# Calculation of effective electron mass and band gap for crystals that contain tin

In the table, calculated values of the effective electron mass and band gap are given for 6 crystals that contain tin. The calculations were performed with CP2K at the PBEsol level. The crystal structures had been relaxed beforehand with PBE+D3(BJ). The mean atomic mass is not a result of the calculations but follows directly from the chemical formula.

| crystal | structure | mean atomic mass (u) | electron mass (mₑ) | band gap (eV) |
|---|---|---|---|---|
| HfSnSe2S2 | P3m1 | 86.5 | 0.458 | 0.6 |
| PtSnS4 | C2/m | 73.7 | 0.908 | 0.7 |
| HfSnS4 | P-3m1 | 70.9 | 0.424 | 0.8 |
| Sn5Se2S8 | P-3m1 | 67.2 | 0.343 | 0.7 |
| Zr2Hf2SnS10 | P-3m1 | 65.2 | 0.529 | 0.7 |
| MgSnO3 | P4mm | 38.2 | 0.203 | 1.3 |

The mean atomic mass and the band gap are found to change in opposite directions in most cases. HfSnS4 goes against this: its mean atomic mass is higher than that of Zr2Hf2SnS10 (70.9 u against 65.2 u), yet its band gap is larger (0.8 eV against 0.7 eV). The largest band gap in the table is found for MgSnO3 (1.3 eV), and the smallest for HfSnSe2S2 (0.6 eV).